Below are 12 films with (010) faces. Their surface energy and work function come from calculations with PBE in SIESTA 5.4.2.

```
crystal	crystal structure	film	surface energy (J/m²)	work function (eV)
CoWP(010)	Pnma	7.5 Å	2.6	4.613
NiPdSiGe(010)	Pmn2_1	17.2 Å	1.4	4.563
GaPd2(010)	Pnma	6.2 Å	1.4	4.520
Pt2SiGe(010)	Pmc2_1	18.2 Å	1.7	4.514
VCoSi(010)	Pnma	5.3 Å	3.1	4.425
NiPdSi2(010)	P2_1/m	5.1 Å	1.6	4.423
TiRe(010)	Cmmm	4.6 Å	2.8	4.382
Ga(010)	Cmce	7.8 Å	0.8	4.147
InS(010)	Pnnm	10.7 Å	0.7	4.136
NbMo2(010)	Fmmm	9.0 Å	2.7	4.087
ScNiSi(010)	Pnma	8.0 Å	2.0	3.744
Ti2SO(010)	Imm2	9.2 Å	1.7	2.988
```

There is no clear trend between surface energy and work function in this set of crystals. VCoSi(010) has the highest surface energy in the table, at 3.1 J/m². InS(010) has the lowest surface energy, at 0.7 J/m².